This table contains calculated values of gap between filled and empty levels and maximum atomic spin moment for 8 point defects in crystals that contain iodine. The calculations used PBEsol and were carried out in Quantum ESPRESSO 7.5.

```
crystal	crystal structure	defect	gap between filled and empty levels (eV)	max. spin moment of an atom (μB)
Rb2IBrO6	R3m	16.7% N	0.172	0.59
Na3Ca2LiI2N2	Fmmm	Sb-doped, cell of 30 atoms	0.156	0.12
Cs4IClF2	P4/m	Se-doped, cell of 32 atoms	0.078	0.74
SrLi4Se2I2	P4/mmm	I vacancy (4-fold site), cell of 35 atoms	0.283	0.03
CsRbAg4I6	Amm2	16.7% Te	0.056	0.28
CrH12IN4Cl2	C2/m	Se-doped, cell of 40 atoms	0.170	2.45
GaCuI4	I-4	Ga vacancy, cell of 29 atoms	0.000	0.10
Na3LiI4	P-43m	Cd-doped, cell of 32 atoms	0.208	0.32
```

- Gap between filled and empty levels ranges from 0.000 eV for the Ga vacancy in GaCuI4 to 0.283 eV for the I vacancy in SrLi4Se2I2.
- From these data, no systematic connection between maximum atomic spin moment and gap between filled and empty levels can be stated.
- The 3 crystals that contain lithium have a mean gap between filled and empty levels of 0.216 eV. The others have a mean of 0.095 eV.